**Table of work function and density of states near the Fermi level for films with (110) faces that contain sulfur**

For 7 films with (110) faces that contain sulfur we calculated work function and density of states near the Fermi level with PBE, using Quantum ESPRESSO 7.5, and collected the results in the table.

```
crystal          crystal structure                     film  work function (eV)  DOS within 0.2 eV of the Fermi level (states/eV per atom)
Sc3Se2S(110)                     –   12 Å, S at the surface                2.94                                                        0.6
ReMoTe2S2(110)                Imm2                    5.1 Å                4.63                                                        0.4
Zr3P2S(110)                      –    8 Å, P at the surface                3.69                                                        0.5
Zr3Te2S(110)                     –   8 Å, Te at the surface                3.87                                                        0.8
ZrS(110)                    P4/nmm                    7.7 Å                3.02                                                        0.6
Zr3SO2(110)                      –    8 Å, O at the surface                2.74                                                        0.9
YInPb2P2S2(110)                  –  12 Å, In at the surface                4.50                                                        0.3
```

The work function and the density of states near the Fermi level tend to move in opposite directions: a larger work function usually comes with a lower density of states near the Fermi level. Compare Zr3Te2S(110) with Sc3Se2S(110). With 3.87 eV, Zr3Te2S(110) has a larger work function than Sc3Se2S(110) (2.94 eV), and still its density of states near the Fermi level of 0.8 states/eV per atom is higher than that of Sc3Se2S(110), which is 0.6 states/eV per atom.